Computed minimum direct gap and effective electron mass of crystals of three elements

Here we have 8 crystals of three elements. Their minimum direct gap and effective electron mass were computed with HSE06, using the unnamed code. For the structures, we relied on a prior relaxation with r2SCAN.

| crystal | structure | minimum direct gap (eV) | electron mass (mₑ) |
|---|---|---|---|
| Hf3SnO8 | Cmmm | 3.73 | 0.639 |
| Li2PbF6 | P321 | 5.50 | 0.942 |
| Sc2GeTe4 | I-4m2 | 0.82 | 0.395 |
| Zn3HgS4 | P3m1 | 1.88 | 0.180 |
| Hf3TiO8 | Cmmm | 3.28 | 1.476 |
| In4AsP3 | R3m | 1.00 | 0.065 |
| Al4AsP3 | R3m | 3.01 | 0.314 |
| Li2GeF6 | P321 | 9.09 | 0.776 |

As a rule, crystals with a larger effective electron mass here also have a larger minimum direct gap, though not every pair follows it. The tendency does not hold for Sc2GeTe4 and Zn3HgS4. The effective electron mass is 0.395 mₑ for Sc2GeTe4 and 0.180 mₑ for Zn3HgS4, while the minimum direct gap is 0.82 eV and 1.88 eV respectively, so the minimum direct gap of Sc2GeTe4 is smaller. A further counterexample: Hf3TiO8 has a larger effective electron mass than Li2GeF6, 1.476 mₑ compared with 0.776 mₑ, and still its minimum direct gap (3.28 eV) is smaller than that of Li2GeF6 (9.09 eV).